Point defects in crystals that contain beryllium, with calculated maximum gap near the Fermi level and defect formation energy

For 8 point defects in crystals that contain beryllium, the maximum gap near the Fermi level and defect formation energy given here were computed at the PBEsol level using GPAW 26.7.0.

```
crystal     crystal structure                                               defect  max. gap near the Fermi level (eV)  defect formation energy (eV)
MgZn2BeS4                 R3m  S vacancy (next to 3 Be and 1 Mg), cell of 31 atoms                                0.89                         4.625
BeSiAs2                 I-42d                  Si-on-Be antisite, cell of 32 atoms                                0.80                         2.207
Zn2BeCd3S6               P3m1            S vacancy (site 5 of 6), cell of 35 atoms                                1.32                         2.199
Be2SiGeAs4                I-4    Si-on-Be antisite (site 2 of 2), cell of 40 atoms                                0.43                         2.179
BeTe                 wurtzite                         Be vacancy, cell of 47 atoms                                1.97                         2.140
Zn2BeHgTe4                 Pm                         Be vacancy, cell of 31 atoms                                0.93                         1.532
Zn2BeCdS4                P3m1                     S interstitial, cell of 33 atoms                                1.68                         1.399
Zn3BeSeS3                P3m1     Se-on-S antisite (site 2 of 3), cell of 32 atoms                                1.98                         0.462
```

The largest maximum gap near the Fermi level in the table belongs to the Se-on-S antisite in Zn3BeSeS3 (1.98 eV), and the smallest to the Si-on-Be antisite in Be2SiGeAs4 (0.43 eV). A larger maximum gap near the Fermi level usually goes with a lower defect formation energy in this table. The trend does not hold for the S vacancy in MgZn2BeS4 and the Si-on-Be antisite in Be2SiGeAs4. Although the maximum gap near the Fermi level of the S vacancy in MgZn2BeS4 is larger (0.89 eV compared with 0.43 eV), its defect formation energy of 4.625 eV is higher than the 2.179 eV of the Si-on-Be antisite in Be2SiGeAs4.

Only neutral defects are treated, and the energies assume that atoms are exchanged with the pure elements.